## Point defects in crystals that contain oxygen, calculated maximum atomic spin moment and maximum gap near the Fermi level

Using GPAW 26.7.0 with LDA, we computed the maximum atomic spin moment and maximum gap near the Fermi level of 9 point defects in crystals that contain oxygen. The table gives the values. The structures used here had been relaxed beforehand with r2SCAN.

| crystal | crystal structure | defect | max. spin moment of an atom (μB) | max. gap near the Fermi level (eV) |
|---|---|---|---|---|
| Li2TiO3 | C2/c | Li-on-Ti antisite, cell of 36 atoms | 0.361 | 2.331 |
| HfSiSn2O8 | Immm | Sn vacancy, cell of 23 atoms | 0.358 | 1.646 |
| ZnAl4CdO8 | F-43m | Al vacancy, cell of 27 atoms | 0.308 | 2.790 |
| Si2GeSnO8 | P1 | B-doped, cell of 24 atoms | 0.284 | 2.622 |
| GeO2 | P4_12_12 | In-doped, cell of 24 atoms | 0.283 | 2.411 |
| ZnGa2O4 | spinel | Zn vacancy, cell of 27 atoms | 0.275 | 2.355 |
| TiO2 | Pbcn | 25% Ga | 0.243 | 2.012 |
| CdHClO | P6_3mc | N-doped, cell of 32 atoms | 0.223 | 1.642 |
| MgO2 | Pa-3 | Lu-doped, cell of 48 atoms | 0.056 | 2.695 |

The maximum atomic spin moment did not follow the maximum gap near the Fermi level in any clear way here. The maximum gap near the Fermi level ranged from 1.642 eV for N-doped CdHClO to 2.790 eV for the Al vacancy in ZnAl4CdO8. The maximum gap near the Fermi level hardly separated the Sn vacancy in HfSiSn2O8 (1.646 eV) from N-doped CdHClO (1.642 eV). The maximum atomic spin moment did: 0.358 μB for the Sn vacancy in HfSiSn2O8, 0.223 μB for N-doped CdHClO.